**Computed values of maximum atomic spin moment, degree of spin polarisation near the Fermi level and density of states near the Fermi level for crystals of space group P4/mmm**

The table below lists the maximum atomic spin moment, degree of spin polarisation near the Fermi level and density of states near the Fermi level of 8 crystals of space group P4/mmm, all of which I calculated with r2SCAN in the unnamed code. Before these calculations, I had relaxed the crystal structures with PBE.

\begin{tabular}{lrrr}
\hline
crystal & max. spin moment of an atom (μB) & degree of spin polarisation (\%) & DOS within 0.2 eV of the Fermi level (states/eV per atom) \\
\hline
Al2CoIr & 0.680 & 40 & 0.23 \\
Sr2TiRuO6 & 1.114 & 90 & 0.13 \\
RuSnPb2O6 & 1.143 & 89 & 0.22 \\
Ba2VPO6 & 1.391 & 79 & 0.22 \\
Ti2NbPbO6 & 1.692 & 69 & 0.32 \\
LaPrV2O6 & 2.260 & 100 & 0.82 \\
Fe7CoN2 & 3.082 & 74 & 0.68 \\
Fe2NiRu & 3.245 & 47 & 0.92 \\
\hline
\end{tabular}

At the top of the range for maximum atomic spin moment is Fe2NiRu with 3.245 μB, and at the bottom is Al2CoIr with 0.680 μB. When I compared the maximum atomic spin moment with the density of states near the Fermi level, a larger maximum atomic spin moment was most of the time linked to a higher density of states near the Fermi level. For RuSnPb2O6 and Al2CoIr, the relation is reversed. The maximum atomic spin moment of RuSnPb2O6 is larger (1.143 μB against 0.680 μB), but its density of states near the Fermi level is lower (0.22 states/eV per atom against 0.23 states/eV per atom). I split the table into the 5 crystals that contain oxygen and the rest. The first group has a mean maximum atomic spin moment of 1.520 μB, the second one of 2.336 μB.